## Table of formation energy, estimated Vickers hardness and density for crystals that contain arsenic

Using UPET with PET-OMat-S, I obtained the formation energy, estimated Vickers hardness and density of 15 crystals that contain arsenic, listed in the table below.

```
crystal         structure  formation energy (eV/atom)  estimated Vickers hardness (GPa)  density (g/cm³)
Ga4In2As3P3            P1                       -0.31                               5.4              4.7
Al3Ga2As5             R3m                       -0.42                               6.0              4.2
Ga2InAsP2              Cc                       -0.32                               5.8              4.6
GaAs          zinc blende                       -0.33                               5.8              5.0
Al3GaB2As6             Cm                       -0.15                               7.5              4.3
Ga2In4Sb3As3        P-4m2                       -0.16                               3.5              5.3
Al4In2As5P             Cm                       -0.41                               5.3              4.1
Al4AsP3              Amm2                       -0.59                               6.7              2.7
B8SbAsP6             Amm2                       -0.22                              19.7              3.8
Al8SbAs7               Pm                       -0.42                               5.8              3.7
GaIn5As6               Cm                       -0.24                               4.0              5.3
Al2In4Sb3As3           Cm                       -0.17                               3.4              5.0
In2BSbAs2            Imm2                        0.03                               4.9              5.6
In2AsP              P-4m2                       -0.23                               4.3              5.0
AlInSbAs             P3m1                       -0.21                               3.9              4.7
```

The estimated Vickers hardness ranges from 3.4 GPa for Al2In4Sb3As3 to 19.7 GPa for B8SbAsP6. In general, the estimated Vickers hardness is lower where the density is higher, though not in every case. For Al3GaB2As6 and Al8SbAs7, the trend is reversed: Al3GaB2As6 has the higher density of the two (4.3 g/cm³ and 3.7 g/cm³), but the estimated Vickers hardness of Al3GaB2As6 (7.5 GPa) is higher than that of Al8SbAs7 (5.8 GPa). Calculations of this kind cannot tell whether every crystal listed here can be synthesised, and some are known only as computed structures.